The table below lists the band gaps of 9 crystals that contain indium, calculated with HSE06 in the unnamed plane-wave code. The structures used here come from an earlier relaxation with PBEsol, a different method. You can get the mean atomic mass from the formula alone, without any calculation of the crystal.

| crystal | mean atomic mass (u) | band gap (eV) |
|---|---|---|
| Ca2In2O5 (Ima2) | 43.3 | 2.38 |
| Sc3InN4 (C2/m) | 38.2 | 2.07 |
| In6S7 (P2_1/m) | 70.3 | 0.60 |
| InBiS2 (P-6m2) | 97.0 | 0.00 |
| In2CuAgS4 (I-4) | 66.2 | 1.24 |
| In2BiN (P4/nmm) | 113.2 | 0.00 |
| TiInCo2N (P4/mmm) | 58.9 | 0.00 |
| ScInCdO4 (R3m) | 48.0 | 2.69 |
| Al2InN3 (P6_3mc) | 35.1 | 2.47 |

Crystals with a higher mean atomic mass mostly have a smaller band gap. One pair that goes against it is In6S7 (mean atomic mass 70.3 u, band gap 0.60 eV) and TiInCo2N (mean atomic mass 58.9 u, band gap 0.00 eV). In6S7 has the higher mean atomic mass, yet its band gap is larger. Averaged over the 3 crystals that contain sulfur, the band gap is 0.61 eV. The remaining crystals average 1.60 eV.